For 12 oxygen vacancies, outward shift of the neighbours and gap between filled and empty levels were calculated with PBEsol using VASP. The results are listed below.

\begin{tabular}{lrrrr}
\hline
crystal & crystal structure & defect & mean outward shift of neighbours (Å) & gap between filled and empty levels (eV) \\
\hline
K2ZrO3 & Pnma & O vacancy (next to 2 Zr), cell of 23 atoms & 0.075 & 0.987 \\
MnAlInO4 & Imma & O vacancy (next to 2 Al, 1 In and 1 Mn), cell of 27 atoms & -0.028 & 1.089 \\
TaNbO5 & Pm & O vacancy (site 4 of 5), cell of 27 atoms & 0.021 & 0.000 \\
ZrHfSi2O8 & I-4m2 & O vacancy (site 2 of 2), cell of 35 atoms & -0.237 & 2.609 \\
K2SnO3 & Pnma & O vacancy (next to 1 Sn), cell of 23 atoms & -0.214 & 1.719 \\
BaSnO3 & P4/mmm & O vacancy (site 2 of 2), −3\% biaxial strain in the (001) plane, cell of 29 atoms & -0.303 & 1.547 \\
TiO2 & I4\_1/amd & O vacancy, +2.4\% biaxial strain in the (001) plane, cell of 23 atoms & -0.103 & 0.489 \\
MgZn2CdO4 & P3m1 & O vacancy (next to 1 Mg and 3 Zn), cell of 31 atoms & -0.049 & 0.000 \\
Si2GeSnO8 & Immm & O vacancy (next to 1 Ge, 1 Si and 1 Sn), cell of 35 atoms & -0.105 & 2.177 \\
MgGa2O4 & R3m & O vacancy (site 2 of 4), cell of 27 atoms & -0.062 & 1.230 \\
MgZn3O4 & I-42m & O vacancy, +2.4\% biaxial strain in the (001) plane, cell of 31 atoms & -0.144 & 1.486 \\
SiGe2SnO8 & Imm2 & O vacancy (site 3 of 4), cell of 35 atoms & -0.086 & 1.742 \\
\hline
\end{tabular}

At the top of the outward shift of the neighbours range is the O vacancy in K2ZrO3 with 0.075 Å. At the bottom is the O vacancy in BaSnO3 with -0.303 Å. Outward shift of the neighbours and gap between filled and empty levels tend to move in opposite directions: where outward shift of the neighbours is larger, gap between filled and empty levels is usually smaller.

The O vacancy in Si2GeSnO8 and the O vacancy in BaSnO3 do not fit this pattern. Outward shift of the neighbours is larger for the O vacancy in Si2GeSnO8 (-0.105 Å against -0.303 Å), while its gap between filled and empty levels is larger (2.177 eV against 1.547 eV). The 4 crystals that contain tin have a mean outward shift of the neighbours of -0.177 Å. The others average -0.066 Å. The O vacancy in TiO2 and the O vacancy in Si2GeSnO8 have nearly the same outward shift of the neighbours, -0.103 Å and -0.105 Å, but clearly different gap between filled and empty levels: 0.489 eV against 2.177 eV.